The following table gives calculated values of density, band gap and lattice parameter c for 7 crystals of space group C2/m that contain oxygen. All values were obtained with r2SCAN in the unnamed plane-wave code.

```
crystal	density (g/cm³)	band gap (eV)	c (Å)
La2ScInO6	6.463	4.738	5.777
ThZr2O6	6.402	5.019	7.244
ThTi2O6	6.065	3.438	7.049
Ga2O3	5.926	3.023	5.808
Y2ScAlO6	5.092	4.843	5.392
ScAlGa2O6	5.038	2.498	4.862
Al2O3	3.616	5.551	5.620
```

As a rule, though with some exceptions, the crystals with a larger lattice parameter c are also those with a higher density. One departure concerns ThTi2O6 and La2ScInO6. With a lattice parameter c of 7.049 Å, ThTi2O6 exceeds La2ScInO6 (5.777 Å), while its density, at 6.065 g/cm³, is lower than that of La2ScInO6, at 6.463 g/cm³. The mean lattice parameter c is 5.291 Å among the 3 crystals that contain aluminium and 6.470 Å among those that do not. At the extremes of the table are ThZr2O6, whose lattice parameter c of 7.244 Å is the largest lattice parameter c listed, and ScAlGa2O6, whose lattice parameter c of 4.862 Å is the smallest lattice parameter c.